## Crystals that contain cadmium compared by shear modulus and elastic constant C13

Each row is one of 17 crystals that contain cadmium, with its calculated shear modulus and elastic constant C13. The method was MACE-MPA-0, and the program was MACE.

```json
[
  {"crystal": "CdCoO2", "structure": "P4/mmm", "shear modulus (GPa)": 70.94, "C13 (GPa)": 118.37},
  {"crystal": "MgScGa3CdO8", "structure": "R3m", "shear modulus (GPa)": 58.90, "C13 (GPa)": 94.22},
  {"crystal": "CdPdO2", "structure": "P4/mmm", "shear modulus (GPa)": 36.69, "C13 (GPa)": 74.88},
  {"crystal": "SrCdSn2O6", "structure": "R3", "shear modulus (GPa)": 44.70, "C13 (GPa)": 66.03},
  {"crystal": "Mg2ZnCdAgAu", "structure": "P-6m2", "shear modulus (GPa)": 18.38, "C13 (GPa)": 33.43},
  {"crystal": "CaZn5CdFe5", "structure": "P3m1", "shear modulus (GPa)": 37.96, "C13 (GPa)": 49.07},
  {"crystal": "Cd2SeS", "structure": "P-4m2", "shear modulus (GPa)": 13.40, "C13 (GPa)": 40.03},
  {"crystal": "Cd3Te2S", "structure": "I-4m2", "shear modulus (GPa)": 13.20, "C13 (GPa)": 33.50},
  {"crystal": "Mn3CdTe4", "structure": "P-3m1", "shear modulus (GPa)": 14.17, "C13 (GPa)": 31.62},
  {"crystal": "Li2Ta2CdO7", "structure": "I4/mmm", "shear modulus (GPa)": 65.75, "C13 (GPa)": 68.23},
  {"crystal": "HfZnCdSnO6", "structure": "R3", "shear modulus (GPa)": 74.27, "C13 (GPa)": 115.57},
  {"crystal": "CaBe6CdS8", "structure": "P-42m", "shear modulus (GPa)": 22.61, "C13 (GPa)": 55.03},
  {"crystal": "Mg2CdAs2", "structure": "P-4m2", "shear modulus (GPa)": 21.60, "C13 (GPa)": 35.73},
  {"crystal": "CdHg2S3", "structure": "P3m1", "shear modulus (GPa)": 14.83, "C13 (GPa)": 33.52},
  {"crystal": "CdS", "structure": "wurtzite", "shear modulus (GPa)": 14.73, "C13 (GPa)": 35.35},
  {"crystal": "CdCo6Ge6", "structure": "P6/mmm", "shear modulus (GPa)": 58.32, "C13 (GPa)": 87.12},
  {"crystal": "CdSnP2", "structure": "R3m", "shear modulus (GPa)": 14.47, "C13 (GPa)": 31.98}
]
```

Sort the rows by elastic constant C13, and the shear modulus mostly rises along with it. Cd2SeS breaks the tendency. With 40.03 GPa, its elastic constant C13 is higher than the 33.43 GPa of Mg2ZnCdAgAu. Its shear modulus of 13.40 GPa is lower than the 18.38 GPa of Mg2ZnCdAgAu. HfZnCdSnO6 has the highest shear modulus in the table, 74.27 GPa. Cd3Te2S has the lowest shear modulus, 13.20 GPa. Split the table. The 6 crystals that contain oxygen average 58.54 GPa in shear modulus, the remaining ones 22.15 GPa.